# Table of crystals that contain indium with elastic constant C11, shear modulus, density and Debye temperature

We calculated the elastic constant C11, shear modulus, density and Debye temperature of 11 crystals that contain indium. The method was MACE-MPA-0. The calculations ran in MACE 0.3.16.

```
crystal       structure  C11 (GPa)  shear modulus (GPa)  density (g/cm³)  elastic Debye temperature (K)
CsInS2           I4/mcm       34.4                11.14             4.04                          173.2
Ga4InP5             I-4      125.0                40.56             4.14                          370.5
Sc3InC            Pm-3m      195.7                82.75             4.64                          521.2
CaIn2SbP         P6_3mc       64.4                19.51             4.81                          217.5
In4Si3O12         I-43d      125.8                33.68             4.95                          369.1
GaIn2Sb3          I-4m2       76.2                19.83             5.42                          196.5
InPbS2           P4/mmm       81.3                20.72             6.37                          205.5
LuInCu2O4         P-3m1      166.4                35.44             6.82                          312.4
In2Fe4Co           R-3m      233.5                52.25             8.55                          340.8
InCuPt     half-Heusler      111.2                 9.54            11.35                          118.3
InCuPt2          P4/mmm      231.4                59.01            14.88                          264.9
```

In2Fe4Co has the highest elastic constant C11, with 233.5 GPa. CsInS2 has the lowest, with 34.4 GPa. Crystals with a higher shear modulus mostly have a higher elastic constant C11 as well. The tendency does not hold for Sc3InC and In2Fe4Co. The shear modulus of Sc3InC is 82.75 GPa, that of In2Fe4Co is 52.25 GPa. The elastic constant C11 of Sc3InC is 195.7 GPa, that of In2Fe4Co is 233.5 GPa, so it is lower for Sc3InC.